# Results for point defects in crystals that contain aluminium: maximum shift of a host atom and outward shift of the neighbours

Each row below is one of 12 point defects in crystals that contain aluminium, with its maximum shift of a host atom and outward shift of the neighbours as calculated by SevenNet using SevenNet-l3i5.

\begin{tabular}{lrrrr}
\hline
crystal & crystal structure & defect & max. shift of a host atom (Å) & mean outward shift of neighbours (Å) \\
\hline
AlSb & zinc blende & Sb vacancy, cell of 31 atoms & 0.668 & -0.67 \\
AlAs & NiAs type & Al vacancy, cell of 71 atoms & 0.206 & 0.06 \\
Sc2Al2InN5 & Cm & N vacancy (next to 2 Al, 2 In and 2 Sc), cell of 29 atoms & 0.242 & 0.01 \\
TiAlWC & P-6m2 & Al vacancy (next to 6 Al and 6 W), cell of 31 atoms & 0.034 & 0.01 \\
Al2In2AsP3 & Pmm2 & P vacancy (site 2 of 2), cell of 31 atoms & 0.521 & -0.16 \\
AlIn5N6 & P3m1 & In vacancy (site 3 of 5), cell of 35 atoms & 0.278 & 0.27 \\
AlNiCu2 & F-43m & Cu vacancy (next to 4 Al and 4 Cu), cell of 31 atoms & 0.162 & -0.15 \\
Al4PN3 & P-43m & P-on-Al antisite, cell of 32 atoms & 0.217 & -0.18 \\
AlGaInAs3 & P3m1 & Al-on-Ga antisite, cell of 24 atoms & 0.017 & -0.02 \\
Al5CuWMo & P4/mmm & Mo-on-Cu antisite, cell of 32 atoms & 0.126 & 0.01 \\
Sc3Al3Ga2P8 & Cmm2 & Ga-on-P antisite (next to 2 Al, 1 Ga and 1 Sc), cell of 32 atoms & 0.410 & 0.08 \\
Al4CoCu2Ir & Cmm2 & Ir-on-Cu antisite, cell of 32 atoms & 0.071 & 0.02 \\
\hline
\end{tabular}

If you sort by maximum shift of a host atom, the Sb vacancy in AlSb comes out on top with 0.668 Å, while the Al-on-Ga antisite in AlGaInAs3 sits at the bottom with 0.017 Å. For these crystals, maximum shift of a host atom and outward shift of the neighbours vary largely independently of each other.